## Crystals of three elements compared by net spin moment per atom, volume per atom and density

Calculations with r2SCAN in the unnamed plane-wave code supplied the net spin moment per atom, volume per atom and density for the 8 crystals of three elements listed here.

```
crystal,structure,net moment per atom (μB),volume per atom (Å³),density (g/cm³)
MnIn2O4,spinel,0.000,13.154,6.286
Al6CoIr5,Cmmm,0.062,13.158,12.430
MgTiPt2,P4/mmm,0.149,15.461,12.414
NaFe4Sb12,Im-3,0.176,22.787,7.319
Al4FeOs,Pmc2_1,0.187,13.598,7.205
V3GeS8,Immm,0.255,18.552,3.595
VAl2Ge,P4/mmm,0.386,14.800,4.980
CrBO3,R-3c,0.600,8.652,4.253
```

A higher density usually goes along with a smaller net spin moment per atom, although the pattern is not strict. The tendency does not hold everywhere. For MgTiPt2, the density is 12.414 g/cm³, above the 6.286 g/cm³ of MnIn2O4, but the net spin moment per atom of MgTiPt2, 0.149 μB, is larger than that of MnIn2O4, 0.000 μB. Of all the entries, Al6CoIr5 shows the highest density and V3GeS8 the lowest: 12.430 g/cm³ against 3.595 g/cm³.